# Substitution energy, change in volume per atom and distance to the site's neighbours across copper-doped crystals

What follows is a table of 11 copper-doped crystals. The substitution energy, change in volume per atom and distance to the site's neighbours in it were calculated at the MACE-MPA-0 level with MACE.

\begin{tabular}{lrrrrr}
\hline
crystal & crystal structure & defect & substitution energy (eV) & change in volume (\%) & mean distance to neighbours (Å) \\
\hline
SiS2 & I-42d & Cu-doped, cell of 24 atoms & 3.48 & 3.09 & 2.2222 \\
Ga5Ni & I4/mcm & Cu-doped, cell of 24 atoms & 0.97 & 1.53 & 2.6381 \\
Al6Co & I4/mmm & Cu-doped, cell of 35 atoms & 0.80 & 0.84 & 2.5183 \\
KNa2BN2 & I4/mmm & Cu-doped, cell of 30 atoms & 1.01 & 0.71 & 2.2124 \\
MgZn5Se3S3 & P3m1 & Cu-doped, cell of 36 atoms & 1.23 & -0.19 & 2.4038 \\
PdPb2 & I4/mcm & Cu-doped, cell of 24 atoms & 0.93 & -0.21 & 2.9863 \\
ZnCd3Te2S2 & Cmm2 & Cu-doped, cell of 32 atoms & 0.97 & -0.28 & 2.4888 \\
Li2CoCl4 & Cmmm & Cu-doped, cell of 28 atoms & 0.21 & -0.41 & 2.4878 \\
LiZnFe2As2 & P4mm & Cu-doped, cell of 24 atoms & 1.02 & -0.62 & 2.6934 \\
TiO2 & I4\_1/amd & Cu-doped, cell of 54 atoms & 8.18 & -0.71 & 2.0368 \\
ScTaPb2O6 & Amm2 & Cu-doped, cell of 40 atoms & 2.53 & -0.85 & 2.1379 \\
\hline
\end{tabular}

If you sort by substitution energy, Cu-doped TiO2 comes out on top with 8.18 eV and Cu-doped Li2CoCl4 at the bottom with 0.21 eV. As a rough rule, crystals with a larger distance to the site's neighbours here tend to have a lower substitution energy, though not in every case. Cu-doped LiZnFe2As2 and Cu-doped Li2CoCl4 go against the trend. The distance to the site's neighbours is larger for Cu-doped LiZnFe2As2 (2.6934 Å versus 2.4878 Å), but the substitution energy of Cu-doped LiZnFe2As2 (1.02 eV) is higher than that of Cu-doped Li2CoCl4 (0.21 eV). For clarity: the defects carry no charge, and the energies assume atoms are exchanged with the pure elements.